**Table of band gaps for crystals of space group R32 that contain tin**

The table lists the band gaps of 10 crystals of space group R32 that contain tin, calculated with r2SCAN in GPAW. Mean atomic masses are taken from the formulas, while all other values are calculated.

\begin{tabular}{lrr}
\hline
crystal & mean atomic mass (u) & band gap (eV) \\
\hline
CaAl2SnO6 & 31 & 1.704 \\
SrAl2SnO6 & 36 & 1.282 \\
BaAl2SnO6 & 41 & 0.883 \\
Al2SnPbO6 & 48 & 0.267 \\
ZrIn2SnO6 & 54 & 1.554 \\
CdSnO3 & 56 & 1.176 \\
Cu5Sn & 73 & 0.000 \\
Ag5Sn & 110 & 0.000 \\
Hf3Mo3Sn2 & 133 & 0.000 \\
Au5Sn & 184 & 0.000 \\
\hline
\end{tabular}

As a tendency, mean atomic mass and band gap move in opposite directions across these crystals. The tendency does not hold for ZrIn2SnO6 and BaAl2SnO6. With 54 u against 41 u, ZrIn2SnO6 leads in mean atomic mass, while its band gap of 1.554 eV is larger than the 0.883 eV of BaAl2SnO6. CdSnO3 and Al2SnPbO6 also break the tendency: CdSnO3 has the higher mean atomic mass, 56 u compared with 48 u, while its band gap of 1.176 eV is larger than the 0.267 eV of Al2SnPbO6.